With LDA in VASP, the volume per atom and Fermi velocity were calculated for 7 crystals of two elements. The results are listed in the table.

| crystal | structure | volume per atom (Å³) | mean Fermi velocity (×10⁵ m/s) |
|---|---|---|---|
| RhRu | R-3m | 13.152 | 6.451 |
| Nb3Ru | Fm-3m | 15.932 | 5.413 |
| NbS2 | CdI2 type | 17.722 | 5.095 |
| TiW2 | CdI2 type | 15.243 | 3.990 |
| PdPt | R-3m | 14.488 | 3.595 |
| TiGe | P6_3/mmc | 20.256 | 3.184 |
| TiBr2 | CdI2 type | 21.607 | 2.528 |

The volume per atom ranges from 13.152 Å³ for RhRu to 21.607 Å³ for TiBr2. On the whole, the volume per atom is smaller in crystals whose Fermi velocity is higher. The trend is not without exceptions.

One exception is Nb3Ru compared with PdPt: Nb3Ru has the higher Fermi velocity of the two (5.413 ×10⁵ m/s against 3.595 ×10⁵ m/s), yet its volume per atom is larger (15.932 Å³ against 14.488 Å³). If only the 3 crystals that contain titanium are taken, the mean volume per atom is 19.035 Å³. For the others, the mean is 15.323 Å³.